# Films with (100) faces: minimum direct gap, electron affinity and ionisation energy

For 9 films with (100) faces, the minimum direct gap, electron affinity and ionisation energy were calculated with LDA in SIESTA 5.4.2 and are given below. Structure relaxation was done separately, with PBEsol, before these calculations.

| crystal | crystal structure | film | minimum direct gap (eV) | electron affinity (eV) | ionisation energy (eV) |
|---|---|---|---|---|---|
| Sc3In2N5(100) | C2/m | 14.0 Å | 0.4 | 3.556 | 3.909 |
| YSc2InN4(100) | I-4m2 | 4.6 Å | 1.0 | 2.637 | 3.668 |
| InAlN2(100) | Pna2_1 | 14.3 Å | 1.3 | 4.444 | 5.543 |
| Mg5Zn10Te9Se6(100) | – | 11 Å, Se at the surface | 1.7 | 3.917 | 5.570 |
| ScInO3(100) | C2/m | 11.5 Å | 2.1 | 4.346 | 6.319 |
| Li3SbO4(100) | I4/mmm | 8.3 Å | 2.1 | 4.368 | 6.278 |
| MgCdF4(100) | Cmmm | 13.9 Å | 2.9 | 5.547 | 8.448 |
| Si2CN4(100) | Aea2 | 13.8 Å | 3.6 | 3.247 | 6.839 |
| CsHF2(100) | I4/mcm | 6.1 Å | 6.8 | 0.929 | 7.698 |

The electron affinity ranges from 0.929 eV for CsHF2(100) to 5.547 eV for MgCdF4(100). In this set, knowing the ionisation energy gives no useful indication of the electron affinity.